Crystals of two elements: maximum instantaneous d-shell moment, quasiparticle mass enhancement and Sommerfeld coefficient

The following 7 crystals of two elements are listed with their maximum instantaneous d-shell moment, quasiparticle mass enhancement and Sommerfeld coefficient, as calculated with PBEsol+DMFT in the program w2dynamics. The geometries come from an earlier relaxation with r2SCAN. The calculations assume a paramagnet at 600 K. Mean atomic masses are given for reference. They follow from the chemical formulas and are not results of the calculations.

```json
[
  {"crystal": "TiN", "structure": "WC type", "mean atomic mass (u)": 30.9, "max. instantaneous moment of a d shell (μB)": 1.4, "mass enhancement": 1.30, "Sommerfeld coefficient γ (mJ/(K²·mol of atoms))": 4.387},
  {"crystal": "PtRh3", "structure": "Cu3Au type", "mean atomic mass (u)": 126.0, "max. instantaneous moment of a d shell (μB)": 1.3, "mass enhancement": 1.20, "Sommerfeld coefficient γ (mJ/(K²·mol of atoms))": 4.234},
  {"crystal": "RuSi", "structure": "Pnma", "mean atomic mass (u)": 64.6, "max. instantaneous moment of a d shell (μB)": 1.4, "mass enhancement": 1.15, "Sommerfeld coefficient γ (mJ/(K²·mol of atoms))": 1.906},
  {"crystal": "WMo", "structure": "Fd-3m", "mean atomic mass (u)": 139.9, "max. instantaneous moment of a d shell (μB)": 1.7, "mass enhancement": 1.05, "Sommerfeld coefficient γ (mJ/(K²·mol of atoms))": 1.500},
  {"crystal": "NbAl3", "structure": "Cu3Au type", "mean atomic mass (u)": 43.5, "max. instantaneous moment of a d shell (μB)": 1.7, "mass enhancement": 1.07, "Sommerfeld coefficient γ (mJ/(K²·mol of atoms))": 1.332},
  {"crystal": "Ti2Cu", "structure": "I4/mmm", "mean atomic mass (u)": 53.1, "max. instantaneous moment of a d shell (μB)": 1.7, "mass enhancement": 1.13, "Sommerfeld coefficient γ (mJ/(K²·mol of atoms))": 1.313},
  {"crystal": "NiSi", "structure": "Pnma", "mean atomic mass (u)": 43.4, "max. instantaneous moment of a d shell (μB)": 1.0, "mass enhancement": 1.11, "Sommerfeld coefficient γ (mJ/(K²·mol of atoms))": 0.589}
]
```

Crystals with a larger quasiparticle mass enhancement tend to have a larger Sommerfeld coefficient as well. One counterexample is Ti2Cu, whose quasiparticle mass enhancement of 1.13 is larger than that of WMo (1.05), although its Sommerfeld coefficient, 1.313 mJ/(K²·mol of atoms), is smaller than the 1.500 mJ/(K²·mol of atoms) of WMo. The Sommerfeld coefficient ranges from 0.589 mJ/(K²·mol of atoms) for NiSi to 4.387 mJ/(K²·mol of atoms) for TiN.